# Single layers: computed ionisation energy and electron affinity

This memo covers 11 single layers. For each one the table gives ionisation energy and electron affinity, as calculated with PBE in GPAW. Structural relaxation was done separately and earlier, with rev-vdW-DF2.

```
crystal   ionisation energy (eV)  electron affinity (eV)
MnSnCl6                    6.089                     4.9
CrBr3                      6.239                     4.6
MoS2                       5.937                     4.2
TlAuI4                     5.948                     5.2
FeBr3                      6.414                     6.2
GeSe                       4.476                     3.3
TiNiCl6                    6.917                     5.6
MoSe2                      5.301                     3.8
MoTe2                      4.780                     3.7
Sc2Ge2S5                   6.102                     5.0
GaSe                       5.841                     3.8
```

In most cases a higher ionisation energy goes along with a larger electron affinity. Compare CrBr3 with TlAuI4: CrBr3 has the higher ionisation energy, 6.239 eV against 5.948 eV, and still its electron affinity is smaller, 4.6 eV against 5.2 eV. Of all the crystals listed, TiNiCl6 has the highest ionisation energy (6.917 eV) and GeSe the lowest (4.476 eV).